**Calculated Debye temperature, elastic constant C12 and Poisson's ratio of crystals of two elements**

Listed are 16 crystals of two elements and their Debye temperature, elastic constant C12 and Poisson's ratio. The calculations used SevenNet-0 and were carried out in SevenNet.

| crystal | elastic Debye temperature (K) | C12 (GPa) | Poisson's ratio |
|---|---|---|---|
| FeB2 (P6/mmm) | 260.65 | 344.7 | 0.4739 |
| Co5Cu (P-6m2) | 358.85 | 193.8 | 0.3845 |
| Ga2O3 (R-3) | 524.87 | 148.5 | 0.3055 |
| Nb7Cu6 (R-3m) | 295.15 | 143.2 | 0.3877 |
| SnO2 (rutile) | 488.50 | 136.6 | 0.3002 |
| CoCu (NiAs type) | 354.17 | 135.3 | 0.3474 |
| Fe3Sn (Cu3Au type) | 373.13 | 128.0 | 0.3240 |
| NbC (WC type) | 568.87 | 123.5 | 0.3021 |
| HfO2 (I4_1/amd) | 335.68 | 93.2 | 0.3739 |
| ScAl2 (cubic Laves) | 415.87 | 68.4 | 0.3406 |
| RhSb3 (Im-3) | 189.28 | 67.7 | 0.3900 |
| GaP (zinc blende) | 317.53 | 56.6 | 0.3289 |
| Mg2Sn (antifluorite) | 231.96 | 29.0 | 0.3215 |
| Li5Al4 (P-3m1) | 413.61 | 28.5 | 0.3181 |
| Li3Cu (Cu3Au type) | 241.46 | 26.6 | 0.3867 |
| GeO2 (P3_221) | 341.76 | 16.0 | 0.2042 |

There is a broad trend in the table. A higher Debye temperature tends to go with a lower Poisson's ratio, though not in every case. Not every crystal fits. Co5Cu has the higher Debye temperature (358.85 K, against 231.96 K for Mg2Sn) but the higher Poisson's ratio (0.3845, against 0.3215). Likewise, ScAl2 has a higher Debye temperature than GeO2 (415.87 K against 341.76 K), while its Poisson's ratio is higher (0.3406 against 0.2042). The Poisson's ratio is highest for FeB2, at 0.4739, and lowest for GeO2, at 0.2042.